This table gives band gaps for 10 crystals of space group C2/m. They were computed in SIESTA at the vdW-DF-cx level. The crystal structures were relaxed beforehand with PBE. The mean atomic mass is taken from the formula rather than from the calculations.

| crystal | band gap (eV) | mean atomic mass (u) |
|---|---|---|
| IrRu2 | 0.000 | 131.5 |
| Ni3Pt2 | 0.000 | 113.2 |
| NiPdTe4 | 0.000 | 112.6 |
| CoPd | 0.000 | 82.7 |
| CoGe | 0.000 | 65.8 |
| Sr4NbAlO8 | 2.346 | 42.7 |
| Sr4VAlO8 | 1.134 | 39.7 |
| AlInO3 | 1.867 | 38.0 |
| In2Si2O7 | 2.546 | 36.2 |
| Al2O3 | 4.290 | 20.4 |

The mean band gap is 2.437 eV for the 5 crystals that contain oxygen and 0.000 eV for the others. Across the table, the mean atomic mass tends to be lower in crystals whose band gap is larger. Sr4NbAlO8 departs from this pattern relative to Sr4VAlO8. Its band gap is larger, 2.346 eV against 1.134 eV, while its mean atomic mass is higher, 42.7 u against 39.7 u.